**Results for point defects in crystals that contain nickel: defect formation energy and density of states near the Fermi level**

For 13 point defects in crystals that contain nickel, the defect formation energy and density of states near the Fermi level were calculated with PBE using VASP, and the results are collected in the table below.

```
crystal     crystal structure                                              defect  defect formation energy (eV)  DOS within 0.4 eV of the Fermi level (states/eV per atom)
CoNiSi4                  Imma          Ni vacancy (site 2 of 2), cell of 23 atoms                           2.6                                                       0.26
Co3NiSi8                 Cmmm   Si-on-Co antisite (site 1 of 2), cell of 24 atoms                           3.0                                                       0.27
Al4NiRhRu2               R-3m                        Ni vacancy, cell of 31 atoms                           2.1                                                       0.27
Ni3PdSi4               P2_1/m          Ni vacancy (site 1 of 3), cell of 31 atoms                           1.8                                                       0.31
NiPtIr2Si4                 Pm          Si vacancy (site 4 of 4), cell of 31 atoms                           2.9                                                       0.32
NiPdSi2                Pmn2_1                 Si-on-Ni antisite, cell of 32 atoms                           2.5                                                       0.35
MnNiSb           half-Heusler                        Ni vacancy, cell of 23 atoms                           1.1                                                       0.35
TiNiSi4                  R-3m  Ti-on-Si antisite (10-fold site), cell of 24 atoms                          −0.2                                                       0.39
CoNiGe2                Pmn2_1                 Ni-on-Co antisite, cell of 32 atoms                          −0.2                                                       0.41
Al4NiCu2                  R3m   Ni-on-Al antisite (site 3 of 4), cell of 28 atoms                          −0.8                                                       0.46
NiSb2                    Pnnm                        Ni vacancy, cell of 23 atoms                           1.5                                                       0.48
NiPtSi                  I-4m2                 Si-on-Ni antisite, cell of 24 atoms                           1.9                                                       0.50
NiSb                NiAs type                        Ni vacancy, cell of 47 atoms                           0.1                                                       0.60
```

- The density of states near the Fermi level and the defect formation energy broadly move in opposite directions: crystals with a higher density of states near the Fermi level mostly show a lower defect formation energy.
- The tendency does not hold for the Si-on-Ni antisite in NiPtSi and the Ti-on-Si antisite in TiNiSi4. The density of states near the Fermi level is 0.50 states/eV per atom for the Si-on-Ni antisite in NiPtSi and 0.39 states/eV per atom for the Ti-on-Si antisite in TiNiSi4, while the defect formation energy is 1.9 eV and −0.2 eV respectively, so the defect formation energy of the Si-on-Ni antisite in NiPtSi is higher.
- The comparison of the Ni vacancy in NiSb with the Ni-on-Al antisite in Al4NiCu2 also runs counter to the trend. With 0.60 states/eV per atom, the Ni vacancy in NiSb has the higher density of states near the Fermi level (the value for the Ni-on-Al antisite in Al4NiCu2 is 0.46 states/eV per atom), but its defect formation energy of 0.1 eV is higher than the −0.8 eV obtained for the Ni-on-Al antisite in Al4NiCu2.
- Averaged over the 7 crystals that contain silicon, the defect formation energy is 2.1 eV. The remaining crystals average 0.6 eV.